### Calculated outward shift of the neighbours and maximum shift of a host atom for germanium vacancies

We start from 12 germanium vacancies. For each of them the table gives the outward shift of the neighbours and maximum shift of a host atom, calculated at the GFN1-xTB level with tblite 0.8.0.

| crystal | crystal structure | defect | mean outward shift of neighbours (Å) | max. shift of a host atom (Å) |
|---|---|---|---|---|
| SiGe7 | Amm2 | Ge vacancy (site 4 of 5), cell of 31 atoms | -0.11 | 0.14 |
| SiGe4 | C2/m | Ge vacancy (site 4 of 4), cell of 29 atoms | -0.12 | 0.18 |
| Si4Ge3Sn | P3m1 | Ge vacancy (site 2 of 3), cell of 31 atoms | -0.14 | 0.20 |
| SiGe | Cm | Ge vacancy (site 2 of 4), cell of 31 atoms | -0.19 | 0.37 |
| Si5Ge3 | Pmm2 | Ge vacancy (site 1 of 2), +1.5% biaxial strain in the (001) plane, cell of 31 atoms | -0.35 | 0.53 |
| Si2Ge3Sn | P3m1 | Ge vacancy (next to 1 Si and 3 Sn), cell of 23 atoms | -0.37 | 0.58 |
| Ge5Sn | P3m1 | Ge vacancy (site 5 of 5), cell of 23 atoms | -0.40 | 0.59 |
| SiGe2 | I-4m2 | Ge vacancy (next to 4 Si), cell of 29 atoms | -0.62 | 0.62 |
| Ge2Sn3 | R3m | Ge vacancy (site 2 of 4), cell of 29 atoms | -0.70 | 0.72 |
| SiGeSn2 | P3m1 | Ge vacancy (next to 4 Sn), cell of 31 atoms | -0.71 | 0.79 |
| GeSn | P3m1 | Ge vacancy (next to 3 Ge and 1 Sn), cell of 31 atoms | -0.47 | 1.61 |
| Si4Ge5Sn | Cm | Ge vacancy (site 3 of 5), cell of 29 atoms | -0.52 | 1.91 |

The outward shift of the neighbours ranges from -0.71 Å for the Ge vacancy in SiGeSn2 to -0.11 Å for the Ge vacancy in SiGe7. In most cases, the crystal with the larger maximum shift of a host atom has the smaller outward shift of the neighbours. The Ge vacancy in GeSn and the Ge vacancy in SiGe2 go against this. The maximum shift of a host atom is larger for the Ge vacancy in GeSn (1.61 Å) than for the Ge vacancy in SiGe2 (0.62 Å), whereas the outward shift of the neighbours of the Ge vacancy in GeSn, -0.47 Å, is larger than that of the Ge vacancy in SiGe2, -0.62 Å. Averaged over the 7 crystals that contain tin, the outward shift of the neighbours is -0.47 Å. For the remaining crystals the average is -0.28 Å.